This page collects the minimum direct gap and ionisation energy of 9 films with (110) faces, as calculated with RPBE in PySCF. For the structures, we used geometries relaxed with PBEsol.

| crystal | crystal structure | film | minimum direct gap (eV) | ionisation energy (eV) |
|---|---|---|---|---|
| CdSe(110) | zinc blende | 12.9 Å | 1.368 | 5.5 |
| ZnSe(110) | – | 8 Å, Se at the surface | 2.157 | 5.5 |
| LiI(110) | rock salt | 6.3 Å | 3.257 | 5.4 |
| InP(110) | – | 8 Å, P at the surface | 1.412 | 5.2 |
| Cs3I2Br(110) | P4/mmm | 9.4 Å | 3.670 | 4.9 |
| AlSb(110) | zinc blende | 8.7 Å | 1.337 | 4.9 |
| Zn2TeSe(110) | – | 8 Å, Te at the surface | 1.942 | 4.9 |
| LiAgCl2(110) | P4/mmm | 8.0 Å | 3.256 | 4.8 |
| In2SbP(110) | – | 8 Å, Sb at the surface | 0.795 | 4.1 |

Of the crystals in the table, 3 contain selenium. Their mean ionisation energy is 5.3 eV, while that of the others is 4.9 eV. Across these crystals, the minimum direct gap and the ionisation energy do not appear to be related in any obvious way.